For 10 crystals that contain gallium the band gaps were computed with PBE0, using the unnamed code, and the results are listed below. All structures had already been relaxed with PBEsol. The calculations here used those structures. Unlike the other columns, the mean atomic mass needs no calculation. The formula gives it.

```
crystal       structure  mean atomic mass (u)  band gap (eV)
LaGaO3             Imma                 51.33          5.985
ScGaN2             Imma                 35.67          1.939
LaSc2GaO6            R3                 39.45          7.016
GaInAs2             R3m                 83.60          1.040
La2AlGaO6          C2/m                 47.05          6.178
ScGaN2            Fd-3m                 35.67          3.272
Sc2GaInN4        P2_1/m                 41.31          3.317
Lu3GaO6              R3                 69.06          6.527
AlGaIn4As6         P3m1                 83.79          1.188
Zn2AlGa2InO8       C2/m                 38.57          4.698
```

In this table, knowing the band gap of a crystal tells you little about its mean atomic mass. The two are not clearly linked. Look at the 5 crystals that contain oxygen. On average their band gap is 6.081 eV. For all the others it is 2.151 eV. For LaSc2GaO6 the band gap is 7.016 eV. No crystal in the table goes above that. For GaInAs2 it is 1.040 eV, and none goes below.